Below are the outward shift of the neighbours, maximum shift of a host atom, defect formation energy and maximum gap near the Fermi level of 6 point defects in crystals that contain silicon. All values come from PBEsol calculations run in Quantum ESPRESSO.

| crystal | crystal structure | defect | mean outward shift of neighbours (Å) | max. shift of a host atom (Å) | defect formation energy (eV) | max. gap near the Fermi level (eV) |
|---|---|---|---|---|---|---|
| SiO2 | Ima2 | O vacancy (site 3 of 3), cell of 35 atoms | -0.34 | 0.3 | 5.4 | 5.315 |
| ZrSiC2 | R3m | C-on-Zr antisite, +3.6% biaxial strain in the (0001) plane, cell of 28 atoms | -0.28 | 0.5 | 4.5 | 0.275 |
| SiGe5N8 | F-43m | N vacancy (next to 4 Ge), cell of 27 atoms | -0.01 | 0.2 | 2.4 | 0.866 |
| HfTiSi2O8 | I-4m2 | Ti-on-Si antisite (site 1 of 2), cell of 36 atoms | 0.13 | 0.1 | 0.1 | 2.627 |
| TiSi3O8 | Cmmm | Ti-on-Si antisite (site 2 of 2), cell of 24 atoms | 0.11 | 0.2 | -0.5 | 1.673 |
| Ge2SiN4 | Pm | Si-on-Ge antisite (site 2 of 4), cell of 28 atoms | -0.08 | 0.1 | -2.6 | 2.929 |

Crystals with a larger maximum shift of a host atom tend to have a higher defect formation energy as well, though not without exception. Compare the C-on-Zr antisite in ZrSiC2 and the O vacancy in SiO2: the maximum shift of a host atom is 0.5 Å for the C-on-Zr antisite in ZrSiC2 and 0.3 Å for the O vacancy in SiO2, so the C-on-Zr antisite in ZrSiC2 has the larger maximum shift of a host atom. Its defect formation energy is nevertheless lower, at 4.5 eV against 5.4 eV. The O vacancy in SiO2 shows the highest defect formation energy in the table (5.4 eV). The lowest defect formation energy belongs to the Si-on-Ge antisite in Ge2SiN4 (-2.6 eV). The defects are neutral, and their energies are for atoms exchanged with the pure elements.